# Calculated band gaps of crystals that contain bismuth

For this entry we calculated the band gaps of 9 crystals that contain bismuth, using optB86b-vdW as implemented in VASP. We did not relax the structures again here. They come from an earlier relaxation with rVV10. Unlike the other columns, the mean atomic mass is simply worked out from the formula. A calculation like this cannot show whether each crystal can be made, and a few of them are known only on paper.

```
crystal	band gap (eV)	mean atomic mass (u)
NbSn2BiO6 (Pmm2)	1.621	63.53
Ca2NbBiO6 (Pmm2)	1.503	47.80
Ba2NbBiO6 (Pmm2)	1.427	67.25
Sr2NbBiO6 (Pmm2)	1.391	57.31
GeBi3SbS7 (P3m1)	0.570	87.15
GeBiSb3S7 (P3m1)	0.450	72.61
BiTeS2 (C2)	0.365	100.17
GeBiSbS4 (R3m)	0.219	75.94
GeBiSb3Te7 (P3m1)	0.213	128.34
```

On the whole, the mean atomic mass goes down as the band gap goes up. Expect some exceptions. Take NbSn2BiO6 (band gap 1.621 eV, mean atomic mass 63.53 u) and Ca2NbBiO6 (band gap 1.503 eV, mean atomic mass 47.80 u). The first has the larger band gap, but its mean atomic mass is higher, which goes against the trend. Split the table in two: the 4 crystals that contain niobium average 1.486 eV in band gap, and the rest average 0.363 eV.